For 14 crystals that contain nitrogen, we calculated the Young's modulus, minimum optical phonon frequency and volume per atom with PET-OMat-S, using UPET. The results are collected in the table that follows.

```json
[
  {"crystal": "Nb4V2C3N3", "structure": "C2/m", "Young's modulus (GPa)": 356.6, "min. optical phonon at Γ (cm⁻¹)": 86.7, "volume per atom (Å³)": 10.565},
  {"crystal": "VMnN", "structure": "I4_1md", "Young's modulus (GPa)": 187.0, "min. optical phonon at Γ (cm⁻¹)": 135.3, "volume per atom (Å³)": 10.582},
  {"crystal": "CrWN", "structure": "P4/nmm", "Young's modulus (GPa)": 341.8, "min. optical phonon at Γ (cm⁻¹)": 103.7, "volume per atom (Å³)": 10.749},
  {"crystal": "ZrNb4N5", "structure": "R-3m", "Young's modulus (GPa)": 231.9, "min. optical phonon at Γ (cm⁻¹)": 86.5, "volume per atom (Å³)": 11.256},
  {"crystal": "Zr2HfTiN4", "structure": "Pmm2", "Young's modulus (GPa)": 337.4, "min. optical phonon at Γ (cm⁻¹)": 146.0, "volume per atom (Å³)": 11.435},
  {"crystal": "Zr3HfN4", "structure": "P4/mmm", "Young's modulus (GPa)": 330.5, "min. optical phonon at Γ (cm⁻¹)": 115.1, "volume per atom (Å³)": 12.014},
  {"crystal": "YSc2InN4", "structure": "Pmmm", "Young's modulus (GPa)": 266.2, "min. optical phonon at Γ (cm⁻¹)": 111.9, "volume per atom (Å³)": 12.753},
  {"crystal": "AlW2N", "structure": "P6_3/mmc", "Young's modulus (GPa)": 288.4, "min. optical phonon at Γ (cm⁻¹)": 42.5, "volume per atom (Å³)": 12.921},
  {"crystal": "Hf3Si3N8", "structure": "P-6", "Young's modulus (GPa)": 118.7, "min. optical phonon at Γ (cm⁻¹)": -107.8, "volume per atom (Å³)": 13.670},
  {"crystal": "Ta4CN", "structure": "P-3", "Young's modulus (GPa)": 316.8, "min. optical phonon at Γ (cm⁻¹)": 76.6, "volume per atom (Å³)": 13.718},
  {"crystal": "Y5InN6", "structure": "C2/m", "Young's modulus (GPa)": 242.2, "min. optical phonon at Γ (cm⁻¹)": 85.1, "volume per atom (Å³)": 14.478},
  {"crystal": "Cu2NCl", "structure": "C2", "Young's modulus (GPa)": 26.9, "min. optical phonon at Γ (cm⁻¹)": 81.1, "volume per atom (Å³)": 14.838},
  {"crystal": "In6PN5", "structure": "P3m1", "Young's modulus (GPa)": 111.4, "min. optical phonon at Γ (cm⁻¹)": 35.9, "volume per atom (Å³)": 17.550},
  {"crystal": "GaCd3N", "structure": "Pm-3m", "Young's modulus (GPa)": 27.1, "min. optical phonon at Γ (cm⁻¹)": -27.1, "volume per atom (Å³)": 20.198}
]
```

No crystal here exceeds Nb4V2C3N3 in Young's modulus, which reaches 356.6 GPa, and none falls below Cu2NCl, at 26.9 GPa. The volume per atom and the Young's modulus are broadly linked in an inverse way, in that crystals with a larger volume per atom mostly show a lower Young's modulus. One exception is Ta4CN. Its volume per atom of 13.718 Å³ is larger than the 10.582 Å³ of VMnN, but its Young's modulus, at 316.8 GPa, is higher than that of VMnN, at 187.0 GPa. Another case of this kind involves AlW2N and ZrNb4N5. With a larger volume per atom of 12.921 Å³ against 11.256 Å³ for ZrNb4N5, AlW2N might be expected to follow the tendency, yet its Young's modulus of 288.4 GPa is higher than the 231.9 GPa found for ZrNb4N5. Nb4V2C3N3 and VMnN are a near match in volume per atom (10.565 Å³ and 10.582 Å³) but not in Young's modulus, which is 356.6 GPa for Nb4V2C3N3 and 187.0 GPa for VMnN. Phonon frequencies are normally positive. When the table shows a negative one, it stands for an imaginary frequency, a sign that the crystal is not stable as built here.